## Computed band gaps across crystals of space group Amm2 that contain nitrogen

Runs with r2SCAN in VASP give the band gaps of 10 crystals of space group Amm2 that contain nitrogen shown below. These calculations use structures relaxed earlier with rev-vdW-DF2. The mean atomic mass is not a calculated result. It follows from the formula.

```
crystal    band gap (eV)  mean atomic mass (u)
CoNiN2Cl2           0.00                  36.1
ZnNiN2Cl2           0.00                  37.2
Sc3AlB2N6           0.00                  22.3
HgAsI2N             1.36                 108.7
AlB2As3N6           0.00                  29.8
HgPI2N              1.31                  99.9
HgSbI2N             1.54                 118.0
AlBN2               3.02                  16.5
MgNiN2Cl2           0.00                  30.3
AlB2N3              3.53                  15.1
```

In this set, mean atomic masses do not follow band gaps in any clear way.